## Crystals that contain cobalt, calculated formation energy and net spin moment per atom

16 crystals that contain cobalt. Columns: formation energy and net spin moment per atom. Values calculated with PBEsol, run in VASP.

```
crystal               formation energy (eV/atom)  net moment per atom (μB)
Fe2CoNi2 (P4/m)                            -0.03                     1.587
Gd2TiCoO6 (Fm-3m)                          -2.77                     1.431
Fe2CoNi3Pd2 (C2/m)                          0.00                     1.245
ZnAlFe2Co4 (P4/nmm)                        -0.21                     1.169
CoNi (P2/m)                                 0.00                     1.117
VCr5Co4 (P4/mmm)                            0.15                     1.082
MnCoNi3Pt3 (Pmm2)                          -0.14                     1.042
Co2Ni4PdPt (Pmmm)                           0.00                     0.886
MgCoO2 (Pmn2_1)                            -1.62                     0.750
ZrHfCo4Ni4 (Cmmm)                          -0.10                     0.604
Li11Co2 (I-43m)                             0.24                     0.122
Fe7Co (P-6m2)                               0.01                     0.122
ZnCoCu4Pb2Se8 (Amm2)                       -0.23                     0.086
Co2Ni2SiGe (P-6m2)                         -0.38                     0.079
TaAl2Co3 (Cm)                              -0.25                     0.074
TiAl3CoW (Amm2)                            -0.23                     0.063
```

Of all entries, Fe2CoNi2 has the largest net spin moment per atom and TiAl3CoW the smallest (1.587 μB and 0.063 μB). Formation energy and net spin moment per atom show no consistent trend here.